# Table of calculated gap between filled and empty levels, distance to the site's neighbours, maximum atomic spin moment and change in volume per atom for point defects in crystals that contain oxygen

For 11 point defects in crystals that contain oxygen, the gap between filled and empty levels, distance to the site's neighbours, maximum atomic spin moment and change in volume per atom were calculated with rVV10 using the unnamed code. The results are collected in the following table.

\begin{tabular}{lrrrrrr}
\hline
crystal & crystal structure & defect & gap between filled and empty levels (eV) & mean distance to neighbours (Å) & max. spin moment of an atom (μB) & change in volume (\%) \\
\hline
Bi2S2O & P4/nmm & 5\% P & 0.16 & 2.60 & 0.46 & 0.34 \\
SrBi2O4 & C2/m & P-doped, cell of 28 atoms & 0.41 & 2.56 & 0.51 & 9.23 \\
HgO & Pnma & P-doped, cell of 32 atoms & 0.30 & 2.38 & 0.27 & 2.81 \\
ZrHfO4 & P-4m2 & 25\% Y & 0.00 & 2.31 & 0.07 & 2.17 \\
PbO & Pbcm & In-doped, cell of 32 atoms & 0.40 & 2.27 & 0.09 & -0.48 \\
CrO3 & Ama2 & Cl-doped, cell of 32 atoms & 0.08 & 2.27 & 0.21 & 3.87 \\
WMo3O12 & Pm & 2.08\% P & 0.24 & 2.22 & 0.26 & 3.85 \\
MnFeH4O4 & P2/m & Ga-doped, cell of 40 atoms & 0.00 & 2.04 & 4.16 & -1.05 \\
MoO3 & Pnma & 25\% Ag & 0.00 & 2.02 & 0.94 & 3.60 \\
CuSiO3 & Pmma & 25\% Sn & 0.29 & 1.97 & 0.65 & 3.31 \\
WMoO6 & Pm & Ta-doped, cell of 32 atoms & 0.15 & 1.96 & 0.50 & 0.67 \\
\hline
\end{tabular}

Sorting the crystals by gap between filled and empty levels does not bring out any consistent trend in the change in volume per atom. No crystal in the table exceeds the change in volume per atom of P-doped SrBi2O4, which is 9.23 %, and none falls below that of Ga-doped MnFeH4O4, which is -1.05 %.